The following table holds calculated values. It gives the maximum zone-centre phonon frequency without LO shift, elastic constant C33 and elastic constant C12 for 14 crystals of space group R-3m. The calculations used MACE-MPA-0 in MACE. Unlike the other columns, the mean atomic mass does not come from the calculations. It is read off the formula.

```
crystal     max. phonon at Γ, no LO shift (cm⁻¹)  C33 (GPa)  mean atomic mass (u)  C12 (GPa)
InAg3O2                                      424       65.2                  78.4       27.2
Cd2AsCl                                      144       66.0                  83.8       40.1
Na2Li2SO                                     400       71.0                  18.0       42.5
InCu3O2                                      610       43.3                  56.2       50.2
Mg2ZnCu3                                     279      150.6                  50.8       51.1
Ga2TeS                                       153       85.1                  74.8       52.1
KAsO2                                        367      119.1                  36.5       55.3
Li4AlAgPt2                                   458      130.1                  69.1       64.1
ZrCdN2                                       563      214.5                  57.9      137.1
Al2Au3Pd3                                    270       97.0                 120.5      140.0
Co3Ni2Si10                                   357      303.8                  38.3      140.8
Ti5SnN8                                      714      353.6                  33.6      158.4
Zr2V3N5                                      491      411.1                  40.5      167.2
W4C3                                         506      490.1                 110.2      234.2
```

Where the elastic constant C33 is higher, the elastic constant C12 is usually higher too. Compare Mg2ZnCu3 with Al2Au3Pd3. The elastic constant C33 is higher for Mg2ZnCu3 (150.6 GPa against 97.0 GPa). The elastic constant C12 is lower for Mg2ZnCu3 (51.1 GPa against 140.0 GPa). This runs against the tendency. Among these crystals, the elastic constant C33 is highest for W4C3 (490.1 GPa). It is lowest for InCu3O2 (43.3 GPa).